# Calculated minimum direct gaps of crystals of two elements

Using rSCAN as implemented in Quantum ESPRESSO, the minimum direct gaps were calculated for 12 crystals of two elements. The results are shown below. The crystal structures used here had been relaxed beforehand with r2SCAN. Keep in mind that the mean atomic mass needs no calculation of this kind, since the formula alone fixes it.

\begin{tabular}{lrr}
\hline
crystal & mean atomic mass (u) & minimum direct gap (eV) \\
\hline
Mg2Si (antifluorite) & 25.6 & 2.3 \\
SiO2 (P4\_12\_12) & 20.0 & 6.2 \\
WO3 (P-42\_1m) & 58.0 & 1.2 \\
Be2C (antifluorite) & 10.0 & 4.5 \\
Ca2Si (antifluorite) & 36.1 & 0.7 \\
SiO2 (P3\_221) & 20.0 & 6.8 \\
TiO2 (P6\_222) & 26.6 & 4.1 \\
BP (wurtzite) & 20.9 & 2.9 \\
Sr2Si (antifluorite) & 67.8 & 0.5 \\
KF (rock salt) & 29.0 & 6.8 \\
La2S3 (P-3m1) & 74.8 & 2.6 \\
FeF2 (rutile) & 31.3 & 1.2 \\
\hline
\end{tabular}

Here the minimum direct gap and the mean atomic mass tend to move in opposite directions. Not every pair follows this. Although KF has a larger minimum direct gap than BP (6.8 eV against 2.9 eV), its mean atomic mass is higher (29.0 u against 20.9 u).